Using VASP at the LDA level, we have calculated the formation energy, minimum direct gap and effective electron mass of 13 crystals of space group I-42m, and the table below sets them side by side. We should add that the mean atomic mass does not come from the calculations, since it is fixed by the chemical formula alone.

| crystal | formation energy (eV/atom) | minimum direct gap (eV) | mean atomic mass (u) | electron mass (mₑ) |
|---|---|---|---|---|
| AlGa6InAs8 | -0.3155 | 0.5 | 72 | 0.03 |
| NaAg2AsS4 | -0.3725 | 0.9 | 55 | 0.18 |
| NaAg2SbS4 | -0.3819 | 0.5 | 61 | 0.13 |
| ZnCu2SiSe4 | -0.3841 | 0.4 | 67 | 0.07 |
| NaAg2PS4 | -0.4994 | 2.0 | 50 | 0.24 |
| MgCd2HgSe4 | -0.6198 | 0.6 | 96 | 0.06 |
| NaNbAg2S4 | -0.6961 | 0.9 | 57 | 0.45 |
| Cs2RbTaO8 | -1.7718 | 3.6 | 55 | 1.21 |
| SrCaPb2O6 | -2.0451 | 0.3 | 64 | 0.18 |
| SrCaSn2O6 | -2.6176 | 2.4 | 46 | 0.32 |
| ScAl2BiO6 | -3.0062 | 2.7 | 40 | 0.30 |
| YScAl2O6 | -3.6567 | 2.9 | 28 | 1.01 |
| SrCaHf2O6 | -3.7909 | 4.2 | 58 | 0.87 |

Of the crystals in the table, SrCaHf2O6 has the largest minimum direct gap, 4.2 eV, and SrCaPb2O6 the smallest, 0.3 eV. We can see a general tendency here: where the minimum direct gap is larger, the effective electron mass is mostly larger as well. The tendency does not hold for MgCd2HgSe4 and SrCaPb2O6. With a larger minimum direct gap (0.6 eV against 0.3 eV), MgCd2HgSe4 still has a smaller effective electron mass (0.06 mₑ against 0.18 mₑ). In the series NaAg2PS4 2.0 eV, NaAg2AsS4 0.9 eV, NaAg2SbS4 0.5 eV, only one element changes, moving down a group of the periodic table, and the minimum direct gap falls at every step.